### Layer spacing, interlayer binding energy and mean nearest-neighbour distance for a set of sheets that contain antimony

Below are 7 sheets that contain antimony with their layer spacing, interlayer binding energy and mean nearest-neighbour distance. The values come from r2SCAN+D3(BJ) calculations run in VASP 6.6.1.

\begin{tabular}{lrrrr}
\hline
crystal & form & layer spacing (Å) & binding energy of the two layers (J/m²) & mean nearest-neighbour distance (Å) \\
\hline
GaSb & turned 180°, Sb over Sb & 9.548 & 0.35 & 2.75 \\
BiSbSe3 & parallel, Se over Sb & 9.932 & 0.29 & 2.85 \\
BiSbTeSe2 & turned 180°, Se over Se & 10.915 & 0.18 & 2.90 \\
BiSbTe2Se & turned 180°, Te over Se & 10.322 & 0.31 & 3.01 \\
ScSbTe3 & turned 180°, Te over a deeper Te & 10.430 & 0.29 & 2.93 \\
BiSbTe2S & parallel, Te over Sb & 10.256 & 0.30 & 2.92 \\
Sb2TeSe2 & parallel, Se over Se & 10.788 & 0.19 & 2.87 \\
\hline
\end{tabular}

Crystals with a higher interlayer binding energy tend to have a smaller layer spacing. Not every crystal fits. BiSbTe2Se has the higher interlayer binding energy (0.31 J/m², against 0.29 J/m² for BiSbSe3) but the larger layer spacing (10.322 Å, against 9.932 Å). Among these crystals, GaSb has the highest interlayer binding energy (0.35 J/m²) and BiSbTeSe2 the lowest interlayer binding energy (0.18 J/m²).